Listed below are 7 crystals that contain bismuth together with their minimum optical phonon frequency, maximum zone-centre phonon frequency without LO shift and mean nearest-neighbour distance. The values come from LDA calculations performed in CP2K.

```
crystal,min. optical phonon at Γ (cm⁻¹),"max. phonon at Γ, no LO shift (cm⁻¹)",mean nearest-neighbour distance (Å)
Al3Bi2As (P3m1),34,352,2.57
AgBiSbI (R3m),50,155,2.94
GeBi2I2 (R-3m),-40,152,3.03
Bi2Te2S (R-3m),42,196,2.99
AlInBi2 (R3m),29,286,2.75
NiBi (NiAs type),98,227,2.61
BiSb3Se6 (R3m),24,206,2.84
```

The mean nearest-neighbour distances range from 2.57 Å for Al3Bi2As to 3.03 Å for GeBi2I2. A larger mean nearest-neighbour distance usually goes with a lower maximum zone-centre phonon frequency without LO shift in this table. One departure concerns Bi2Te2S and AgBiSbI. The mean nearest-neighbour distance is 2.99 Å for Bi2Te2S and 2.94 Å for AgBiSbI, while the maximum zone-centre phonon frequency without LO shift is 196 cm⁻¹ and 155 cm⁻¹ respectively, so the maximum zone-centre phonon frequency without LO shift of Bi2Te2S is higher despite the larger mean nearest-neighbour distance. Any negative frequency listed in the table above represents an imaginary mode. Its presence means that the structure, as given, is not stable.